The table lists the surface energy and mean nearest-neighbour distance of 12 films with (11-20) faces. All values were calculated with PET-MAD-S 1.6 in UPET.

```
crystal,crystal structure,film,surface energy (J/m²),mean nearest-neighbour distance (Å)
InCuO2(11-20),R-3m,6.6 Å,1.051,1.90
Al2GaIn2P5(11-20),R3m,6.0 Å,0.866,2.37
Al3CuPt(11-20),P3m1,4.2 Å,1.434,2.50
Lu(11-20),hcp,10.4 Å,1.266,3.34
Cd4Te3Se(11-20),R3m,11.5 Å,0.278,2.73
WMoB4(11-20),R3m,7.5 Å,3.002,1.89
TaNbC(11-20),P3m1,7.8 Å,3.576,2.12
TaNbC2(11-20),R-3m,6.3 Å,3.417,2.11
AlCu(11-20),R-3m,7.0 Å,1.393,2.52
AlB2N3(11-20),P3m1,8.2 Å,1.232,1.56
CaAl2Ge2(11-20),P-3m1,8.4 Å,1.000,2.60
Ga2AsN(11-20),P3m1,3.6 Å,0.107,1.98
```

The data give no clear trend between the mean nearest-neighbour distance and the surface energy. InCuO2(11-20) and WMoB4(11-20) are close in mean nearest-neighbour distance (1.90 Å, 1.89 Å). They differ clearly in surface energy (1.051 J/m², 3.002 J/m²).